**Calculated effective electron mass and band gap for crystals that contain barium**

Calculations with SCAN in GPAW 26.7.0 gave the effective electron mass and band gap of the 8 crystals that contain barium listed here. These calculations started from structures that had already been relaxed with PBEsol.

```json
[
  {"crystal": "BaSrHfTiO6", "structure": "Pmm2", "electron mass (mₑ)": 0.7, "band gap (eV)": 3.002},
  {"crystal": "KBaZrNbO6", "structure": "F-43m", "electron mass (mₑ)": 0.5, "band gap (eV)": 2.856},
  {"crystal": "BaSi2PbO6", "structure": "Amm2", "electron mass (mₑ)": 0.5, "band gap (eV)": 3.337},
  {"crystal": "BaO", "structure": "rock salt", "electron mass (mₑ)": 0.5, "band gap (eV)": 2.274},
  {"crystal": "Ba4SeO3", "structure": "Pm-3m", "electron mass (mₑ)": 0.4, "band gap (eV)": 2.152},
  {"crystal": "Ba4Se3O", "structure": "Pm-3m", "electron mass (mₑ)": 0.4, "band gap (eV)": 1.653},
  {"crystal": "Ba2SeO", "structure": "P4/mmm", "electron mass (mₑ)": 0.4, "band gap (eV)": 1.754},
  {"crystal": "BaSe", "structure": "rock salt", "electron mass (mₑ)": 0.4, "band gap (eV)": 2.253}
]
```

As a tendency, the band gap was larger for crystals with a larger effective electron mass. One exception was BaSrHfTiO6: its effective electron mass was larger than that of BaSi2PbO6 (0.7 mₑ against 0.5 mₑ), yet its band gap was smaller (3.002 eV against 3.337 eV).